For this table we calculated the formation energy and density of 9 crystals of space group Cm, using LDA as implemented in SIESTA. Keep in mind that the mean atomic mass comes from the chemical formula, not from the calculations.

```
crystal        mean atomic mass (u)  formation energy (eV/atom)  density (g/cm³)
GaAgTeSe                      96.04                       −0.10             7.33
GaInSb2Te2Se4                 99.91                       −0.30             6.43
AlIn2AsP2                     65.58                       −0.33             4.51
NbWI2N2                       93.09                       −0.47             8.69
WMo3Se2S6                     68.50                       −1.04             6.44
Ta2WMoS8                      74.85                       −1.31             7.15
MgZn6CdO8                     41.06                       −1.82             5.70
MgGeO2                        32.23                       −2.11             4.66
Mg2SiGeO6                     24.53                       −2.77             4.29
```

Among the crystals in the table, NbWI2N2 has the highest density at 8.69 g/cm³, and Mg2SiGeO6 has the lowest at 4.29 g/cm³. On the whole, mean atomic mass and density rise together here: a higher mean atomic mass usually comes with a higher density. An example that goes the other way: the mean atomic mass of GaInSb2Te2Se4 (99.91 u) is higher than that of NbWI2N2 (93.09 u), and still GaInSb2Te2Se4 has a lower density, 6.43 g/cm³ compared with 8.69 g/cm³. For GaInSb2Te2Se4, the volume per atom is 25.8 Å³, compared with 17.8 Å³ for NbWI2N2. This extra room more than makes up for the heavier atoms, so GaInSb2Te2Se4 ends up the less dense crystal.